## Young's modulus, mean nearest-neighbour distance, linear thermal expansion coefficient at 300 K and bulk modulus of crystals that contain tin

Below are the Young's modulus, mean nearest-neighbour distance, linear thermal expansion coefficient at 300 K and bulk modulus of 13 crystals that contain tin, all calculated in UPET at the PET-OMAD-S level.

<table>
<tr><th>crystal</th><th>Young's modulus (GPa)</th><th>mean nearest-neighbour distance (Å)</th><th>linear thermal expansion at 300 K (×10⁻⁶/K)</th><th>bulk modulus (GPa)</th></tr>
<tr><td>MgZnSn (half-Heusler)</td><td>57.6</td><td>2.746</td><td>26.18</td><td>55</td></tr>
<tr><td>Sn3Te2S (P-3m1)</td><td>59.9</td><td>3.014</td><td>24.89</td><td>49</td></tr>
<tr><td>Mg4GeSn (P4/mmm)</td><td>70.0</td><td>2.811</td><td>18.15</td><td>45</td></tr>
<tr><td>ScPd2Sn (Heusler)</td><td>101.4</td><td>2.810</td><td>16.86</td><td>128</td></tr>
<tr><td>BaGaSnH (P3m1)</td><td>64.3</td><td>2.203</td><td>16.86</td><td>40</td></tr>
<tr><td>LiAlSn (half-Heusler)</td><td>70.0</td><td>2.761</td><td>14.90</td><td>44</td></tr>
<tr><td>NiCuSn (I4/mmm)</td><td>126.0</td><td>2.529</td><td>14.00</td><td>129</td></tr>
<tr><td>ScCuSn (half-Heusler)</td><td>132.1</td><td>2.662</td><td>13.28</td><td>82</td></tr>
<tr><td>Zr3TiNi4Sn4 (P-43m)</td><td>176.3</td><td>2.595</td><td>9.09</td><td>127</td></tr>
<tr><td>ZrHf3Ni4Sn4 (P-43m)</td><td>177.6</td><td>2.617</td><td>8.50</td><td>125</td></tr>
<tr><td>Sc3SnC (Pm-3m)</td><td>196.2</td><td>2.425</td><td>7.90</td><td>103</td></tr>
<tr><td>Cu2ZnSnS4 (I-42m)</td><td>74.3</td><td>2.299</td><td>7.43</td><td>76</td></tr>
<tr><td>Ge3Sn (P-4m2)</td><td>73.0</td><td>2.524</td><td>6.39</td><td>55</td></tr>
</table>

Where the bulk modulus is higher, the Young's modulus tends to be higher too. NiCuSn goes against this: its bulk modulus is higher than that of Sc3SnC (129 GPa against 103 GPa), yet its Young's modulus is lower (126.0 GPa against 196.2 GPa). MgZnSn is another exception: its bulk modulus is higher than that of LiAlSn (55 GPa against 44 GPa), yet its Young's modulus of 57.6 GPa is lower than the 70.0 GPa of LiAlSn. For the 3 crystals that contain nickel, the Young's modulus averages 160.0 GPa. For the others it averages 89.9 GPa.